How films with (11-20) faces differ in band gap and surface energy

For 9 films with (11-20) faces, the band gap and surface energy shown below come from calculations with PBEsol, run in VASP.

| crystal | crystal structure | film | band gap (eV) | surface energy (J/m²) |
|---|---|---|---|---|
| Tl2BrCl(11-20) | R-3m | 6.8 Å | 1.742 | 0.216 |
| AuSn(11-20) | NiAs type | 4.3 Å | 0.000 | 0.674 |
| TaNbC(11-20) | P3m1 | 4.7 Å | 0.000 | 3.471 |
| LiScTe2(11-20) | R3m | 9.2 Å | 0.804 | −0.031 |
| GaCuSeS(11-20) | P3m1 | 7.7 Å | 0.715 | 0.198 |
| ZnHgSe2(11-20) | P3m1 | 8.3 Å | 1.235 | 0.195 |
| Si3C(11-20) | R3m | 8.3 Å | 0.000 | 1.040 |
| AlAgS2(11-20) | P3m1 | 15.7 Å | 1.537 | 0.412 |
| LaAuGe(11-20) | P6_3mc | 6.7 Å | 0.000 | 1.287 |

Where the surface energy is higher, the band gap is mostly smaller. The tendency has exceptions, among them Tl2BrCl(11-20) and LiScTe2(11-20). Although the surface energy of Tl2BrCl(11-20) is higher, at 0.216 J/m² against −0.031 J/m², its band gap is larger: 1.742 eV against 0.804 eV.